**Gap between filled and empty levels and maximum atomic spin moment of point defects in crystals that contain fluorine**

The gap between filled and empty levels and maximum atomic spin moment tabulated here were calculated for 9 point defects in crystals that contain fluorine. The calculations used HSE06 and were run in VASP. Prior to these calculations, all structures had been relaxed using r2SCAN.

| crystal | crystal structure | defect | gap between filled and empty levels (eV) | max. spin moment of an atom (μB) |
|---|---|---|---|---|
| CaCrF4 | I4/mcm | H-doped, cell of 24 atoms | 4.6 | 3.74 |
| CaF2 | fluorite | Ni-doped, cell of 24 atoms | 4.2 | 1.86 |
| LiHF2 | R-3m | S-doped, cell of 32 atoms | 0.0 | 0.56 |
| Ba2CuO2F | R-3m | Mg-doped, cell of 42 atoms | 0.8 | 0.05 |
| SrZnSbF | P4/nmm | Zn interstitial, cell of 33 atoms | 0.0 | 0.00 |
| Sr3AlO4F | I4/mcm | K-doped, cell of 36 atoms | 0.0 | 0.09 |
| SrCuSeF | P4/nmm | Sb-doped, cell of 32 atoms | 0.0 | 0.28 |
| MnF2 | P4_2/mnm | Ga-doped, cell of 24 atoms | 1.0 | 4.63 |
| RbCdF3 | cubic perovskite | Ag-doped, cell of 35 atoms | 1.9 | 0.67 |

Taken as a whole, the table suggests that a larger maximum atomic spin moment usually accompanies a larger gap between filled and empty levels. Mg-doped Ba2CuO2F and S-doped LiHF2 illustrate an exception: the gap between filled and empty levels of Mg-doped Ba2CuO2F (0.8 eV) is larger than that of S-doped LiHF2 (0.0 eV), but the maximum atomic spin moment of Mg-doped Ba2CuO2F (0.05 μB) is smaller than that of S-doped LiHF2 (0.56 μB). In the same way, although the gap between filled and empty levels of Ni-doped CaF2 (4.2 eV) is larger than that of Ga-doped MnF2 (1.0 eV), the maximum atomic spin moment of Ni-doped CaF2 (1.86 μB) is smaller than that of Ga-doped MnF2 (4.63 μB). The largest maximum atomic spin moment in the table belongs to Ga-doped MnF2 (4.63 μB). The smallest maximum atomic spin moment belongs to the Zn interstitial in SrZnSbF (0.00 μB). Splitting the table, the 3 entries that contain strontium average 0.12 μB in maximum atomic spin moment, compared with 1.92 μB for the others.